The table lists the maximum gap near the Fermi level, change in volume per atom and distance to the site's neighbours of 11 point defects in crystals that contain nitrogen, calculated with r2SCAN in the unnamed plane-wave code.

| crystal | crystal structure | defect | max. gap near the Fermi level (eV) | change in volume (%) | mean distance to neighbours (Å) |
|---|---|---|---|---|---|
| HfSi2N4 | Cc | 12.5% O | 1.79 | 0.974 | 1.7347 |
| Si5GeN8 | Pm | C-doped, cell of 28 atoms | 2.88 | 1.312 | 1.8211 |
| HfSiN2O | P2_1 | Ga-doped, cell of 30 atoms | 3.82 | 2.419 | 1.8842 |
| AgBC4N4 | P-43m | Ga-doped, cell of 40 atoms | 4.47 | 5.363 | 1.9482 |
| CuPN2 | I-42d | Sb-doped, cell of 40 atoms | 1.35 | 3.526 | 1.9624 |
| ZnSiN2 | Pna2_1 | Cu-doped, cell of 32 atoms | 2.81 | −0.140 | 2.0473 |
| AlGa5N6 | Cm | In-doped, cell of 48 atoms | 2.50 | 1.405 | 2.1052 |
| Ta3N5 | Cmcm | 8.33% Sn | 1.83 | 1.033 | 2.1607 |
| YSc3Al2N6 | C2 | Sn-doped, cell of 36 atoms | 1.27 | 0.914 | 2.2374 |
| Sc5InN6 | P2/m | S-doped, cell of 24 atoms | 0.94 | 4.342 | 2.4545 |
| Ca2Mg4AsN3 | Cm | La-doped, cell of 30 atoms | 0.29 | 5.080 | 2.8225 |

Among the listed crystals, distance to the site's neighbours is largest for La-doped Ca2Mg4AsN3 (2.8225 Å) and smallest for HfSi2N4 with 12.5% O (1.7347 Å). Crystals with a larger maximum gap near the Fermi level tend to have a smaller distance to the site's neighbours. Compared with HfSi2N4 with 12.5% O, Ga-doped AgBC4N4 has a larger maximum gap near the Fermi level (4.47 eV against 1.79 eV), while its distance to the site's neighbours is larger (1.9482 Å against 1.7347 Å). A second exception is In-doped AlGa5N6 against Sb-doped CuPN2: the maximum gap near the Fermi level of In-doped AlGa5N6 is larger (2.50 eV against 1.35 eV), yet its distance to the site's neighbours is larger (2.1052 Å against 1.9624 Å).